Below are 9 crystals of three elements with their formation energy and volume per atom, as calculated in the unnamed plane-wave code with PBEsol.

```json
[
  {"crystal": "ZnSiO3 (Cm)", "formation energy (eV/atom)": -2.053, "volume per atom (Å³)": 9.93},
  {"crystal": "ZrTi3N4 (I4/mmm)", "formation energy (eV/atom)": -1.866, "volume per atom (Å³)": 10.01},
  {"crystal": "YSc2N3 (I4/mmm)", "formation energy (eV/atom)": -1.926, "volume per atom (Å³)": 12.30},
  {"crystal": "TiAl2Ag (I-4m2)", "formation energy (eV/atom)": -0.190, "volume per atom (Å³)": 15.96},
  {"crystal": "MnPd2Sb (Heusler)", "formation energy (eV/atom)": -0.275, "volume per atom (Å³)": 16.13},
  {"crystal": "NaAgSe (P4/nmm)", "formation energy (eV/atom)": -0.599, "volume per atom (Å³)": 21.15},
  {"crystal": "Zn4Te3S (Pmm2)", "formation energy (eV/atom)": -0.473, "volume per atom (Å³)": 25.52},
  {"crystal": "In4SbP3 (R3m)", "formation energy (eV/atom)": -0.131, "volume per atom (Å³)": 27.55},
  {"crystal": "Cd2PbSe3 (P3m1)", "formation energy (eV/atom)": -0.450, "volume per atom (Å³)": 31.23}
]
```

On the whole, the volume per atom and the formation energy go up together: a larger volume per atom tends to come with a higher formation energy. Zn4Te3S and TiAl2Ag go the other way. Although the volume per atom of Zn4Te3S (25.52 Å³) is larger than that of TiAl2Ag (15.96 Å³), the formation energy of Zn4Te3S (−0.473 eV/atom) is lower than that of TiAl2Ag (−0.190 eV/atom).